The density of states near the Fermi level and outward shift of the neighbours shown below were computed for 9 point defects in crystals that contain oxygen using PBEsol in the unnamed plane-wave code.

```
crystal,crystal structure,defect,DOS within 0.4 eV of the Fermi level (states/eV per atom),mean outward shift of neighbours (Å)
CaMn2Si4O12,C2,"O vacancy (site 3 of 6), cell of 37 atoms",0.10,-0.19
SrW2O6,C2/m,"O vacancy (site 1 of 2), cell of 26 atoms",0.12,-0.03
CuBiTeO,P4/nmm,"Cu-on-Te antisite, cell of 32 atoms",0.22,-0.21
Cu6SnO8,Fm-3m,"O vacancy, cell of 29 atoms",0.44,-0.13
Ba6Bi3O2,I4/mmm,"O vacancy, cell of 32 atoms",0.45,0.25
Sr2Fe2Se2OF2,I4/mmm,"Fe vacancy, cell of 35 atoms",0.46,0.17
La2CoCuO6,R-3,"La-on-Co antisite, cell of 40 atoms",0.51,0.30
CaFeSO,P6_3mc,"Ca vacancy, cell of 31 atoms",0.63,0.23
Sc3InO,Pm-3m,"In vacancy, cell of 34 atoms",0.72,0.00
```

At one end of the range stands the La-on-Co antisite in La2CoCuO6, with an outward shift of the neighbours of 0.30 Å, and at the other the Cu-on-Te antisite in CuBiTeO, with -0.21 Å. Crystals with a higher density of states near the Fermi level tend to have a larger outward shift of the neighbours as well. Not every pair follows this pattern. Although the In vacancy in Sc3InO has a higher density of states near the Fermi level than the O vacancy in Ba6Bi3O2, 0.72 states/eV per atom versus 0.45 states/eV per atom, its outward shift of the neighbours of 0.00 Å is smaller than that of the O vacancy in Ba6Bi3O2, which is 0.25 Å.